Table of crystals that contain germanium with their formation energy and mean nearest-neighbour distance

Here we compare 12 crystals that contain germanium by their formation energy and mean nearest-neighbour distance. All values come from calculations with PBEsol in VASP.

```
crystal,formation energy (eV/atom),mean nearest-neighbour distance (Å)
Zn2Ge3 (C2/m),0.1907,2.6093
Si7GeSn4 (Cm),0.1620,2.4543
Si6GeSn3 (R3m),0.1364,2.4468
Si6GeSn (P-42m),0.0727,2.4017
Zr3Si5Ge4C4 (Pm),-0.0626,2.1235
Ge2BiSbTe4Se (Cm),-0.1084,2.8047
Ge4SeS3 (Pm-3m),-0.2504,2.7002
Co3Ge2SeS (R3m),-0.2716,2.2566
W4Si7Ge (Imm2),-0.3847,2.5905
Ta2MoSi5Ge (Cm),-0.4798,2.6415
PdPtGe (Pm),-0.4954,2.5036
CeNi2Ge2 (I4/mmm),-0.6933,2.5047
```

The formation energy ranges from −0.6933 eV/atom for CeNi2Ge2 to 0.1907 eV/atom for Zn2Ge3. The mean nearest-neighbour distance does not follow the formation energy in any clear way here. The results do not tell us whether each of these crystals can be made. Some are known only on paper.